Using r2SCAN in VASP, I worked out the degree of spin polarisation near the Fermi level, density of states near the Fermi level and maximum atomic spin moment for 15 crystals that contain hafnium, and these calculated values make up the table below.

```
crystal      structure  degree of spin polarisation (%)  DOS within 0.2 eV of the Fermi level (states/eV per atom)  max. spin moment of an atom (μB)
HfRu3       Cu3Au type                             2.50                                                       1.04                             0.083
HfFe2      cubic Laves                             3.81                                                       0.48                             2.379
HfCoPtSi2         Cmme                             8.00                                                       0.39                             0.894
Zr2HfCrN4         C2/m                             8.31                                                       0.33                             2.582
Hf2Cr3CN4         R-3m                            12.80                                                       0.19                             2.888
HfCrN2           P-3m1                            30.23                                                       0.26                             2.535
Zr2HfVN4          C2/m                            39.48                                                       0.20                             1.979
HfCrN2           P-6m2                            43.28                                                       0.36                             2.848
HfCo3       Cu3Au type                            93.78                                                       0.96                             1.162
HfTiTaO6          Imm2                            99.66                                                       0.51                             0.866
HfVO4             R-3m                           100.00                                                       0.48                             1.143
Sr2HfRuO6         I4/m                           100.00                                                       0.29                             1.450
Ba2HfRuO6        Fm-3m                           100.00                                                       0.29                             1.430
Sr2HfCrO6        Fm-3m                           100.00                                                       0.40                             2.063
Hf2ZnCuO6           R3                           100.00                                                       0.44                             0.669
```

Of the crystals in the table, Hf2Cr3CN4 has the largest maximum atomic spin moment (2.888 μB) and HfRu3 has the smallest maximum atomic spin moment (0.083 μB). In most cases a higher density of states near the Fermi level goes with a smaller maximum atomic spin moment. One exception concerns HfCrN2 (P-6m2) and Zr2HfVN4. The density of states near the Fermi level is higher for HfCrN2 (P-6m2) (0.36 states/eV per atom) than for Zr2HfVN4 (0.20 states/eV per atom), while the maximum atomic spin moment of HfCrN2 (P-6m2), at 2.848 μB, is larger than that of Zr2HfVN4, at 1.979 μB. Averaged over the 5 crystals that contain chromium, the maximum atomic spin moment is 2.583 μB, compared with 1.206 μB for the rest.